Calculated values for crystals of space group Imm2: mean nearest-neighbour distance, formation energy and density

Here we turn to 10 crystals of space group Imm2. Their mean nearest-neighbour distance, formation energy and density, as listed in the table, come from calculations with PBE+D3(BJ) performed in VASP. Only the mean atomic mass is independent of the calculations. It is obtained from the formula of each crystal.

| crystal | mean atomic mass (u) | mean nearest-neighbour distance (Å) | formation energy (eV/atom) | density (g/cm³) |
|---|---|---|---|---|
| TaWTeSe3 | 122 | 2.59 | -0.553 | 9.29 |
| WMoTeS3 | 84 | 2.45 | -0.729 | 7.25 |
| NbW3S8 | 75 | 2.41 | -0.997 | 7.07 |
| Nb2WSnSe8 | 93 | 2.59 | -0.499 | 7.02 |
| W3SnS8 | 77 | 2.43 | -0.613 | 6.86 |
| Mo3SnSe8 | 87 | 2.55 | -0.408 | 6.78 |
| Mo2TeS3 | 69 | 2.45 | -0.798 | 6.00 |
| ReMo3S8 | 61 | 2.39 | -0.855 | 5.89 |
| TiSeS | 53 | 2.46 | -1.125 | 4.46 |
| AlB7As8 | 44 | 1.98 | 0.539 | 3.96 |

A larger mean nearest-neighbour distance generally goes along with a higher mean atomic mass in this table. The tendency is not without exceptions. Thus TiSeS has a larger mean nearest-neighbour distance than NbW3S8 (2.46 Å against 2.41 Å), yet its mean atomic mass is lower: 53 u compared with 75 u.